Computed band gaps, crystals of three elements

For 7 crystals of three elements, the table gives the band gaps as calculated with PBE0@PBE in GPAW. We relax the crystal structures with rVV10 before these calculations. Unlike the other values, the mean atomic mass follows directly from the formula.

```
crystal   structure  mean atomic mass (u)  band gap (eV)
W2Te3Se        P3m1                 138.2          1.774
Ge3SnI8        R-3m                 112.6          3.086
Ge7SnSe8         Cm                  78.7          2.009
Ge7SnS8          Cm                  55.2          2.492
Ge7SnO8          Cm                  47.2          2.591
GeSnF4         P2_1                  44.6          5.449
WMo3O12          Pm                  41.5          3.703
```

As a rule, where the mean atomic mass is higher, the band gap is smaller. The tendency does not hold for Ge3SnI8 and Ge7SnS8. With 112.6 u against 55.2 u, Ge3SnI8 has the higher mean atomic mass, yet its band gap (3.086 eV) is larger than that of Ge7SnS8 (2.492 eV). Going down a group in the series Ge7SnO8 2.591 eV, Ge7SnS8 2.492 eV, Ge7SnSe8 2.009 eV, the band gap decreases at every step. Of all crystals in the table, GeSnF4 has the largest band gap (5.449 eV) and W2Te3Se the smallest (1.774 eV).